A table of minimum direct gap and effective electron mass for crystals of two elements

This table gives calculated values of minimum direct gap and effective electron mass for 15 crystals of two elements. The calculations were done with LDA (VWN) in FLEUR. The crystal structures used here had already been relaxed with r2SCAN+D3(BJ), which is a different method. Bear in mind that the mean atomic mass needs no calculation of this kind, since it comes straight from the formula.

| crystal | structure | minimum direct gap (eV) | electron mass (mₑ) | mean atomic mass (u) |
|---|---|---|---|---|
| PtO2 | CdI2 type | 1.9 | 0.9 | 75.7 |
| BaO | P4/nmm | 3.5 | 0.8 | 76.7 |
| PdO2 | CdI2 type | 1.4 | 0.7 | 46.1 |
| HfS2 | CdI2 type | 1.7 | 0.6 | 80.9 |
| WS2 | P6_3/mmc | 1.7 | 0.5 | 82.7 |
| MgI2 | CdI2 type | 3.5 | 0.5 | 92.7 |
| HfSe2 | CdI2 type | 1.3 | 0.4 | 112.1 |
| As2S3 | Pnma | 1.1 | 0.3 | 49.2 |
| PbO | P4/nmm | 2.2 | 0.3 | 111.6 |
| As2Se3 | Pnma | 0.7 | 0.3 | 77.4 |
| GaSe | C2/m | 1.3 | 0.3 | 74.3 |
| CdI2 | P4_2/nmc | 1.9 | 0.2 | 122.1 |
| HgI | I4/mmm | 1.8 | 0.2 | 163.7 |
| HgI2 | P4_2/nmc | 1.0 | 0.2 | 151.5 |
| Bi2Te3 | R-3m | 0.3 | 0.1 | 160.2 |

The largest effective electron mass in this table is that of PtO2, 0.9 mₑ, while the smallest is that of Bi2Te3, 0.1 mₑ. Broadly speaking, where the mean atomic mass is higher, the effective electron mass is smaller. Not every pair follows this. The effective electron mass of HfS2 (0.6 mₑ) is larger than that of As2S3 (0.3 mₑ), even though HfS2 has a higher mean atomic mass, 80.9 u against 49.2 u. WS2 and GaSe form another exception: WS2 has the higher mean atomic mass (82.7 u against 74.3 u), yet its effective electron mass of 0.5 mₑ is larger than that of GaSe, which is 0.3 mₑ.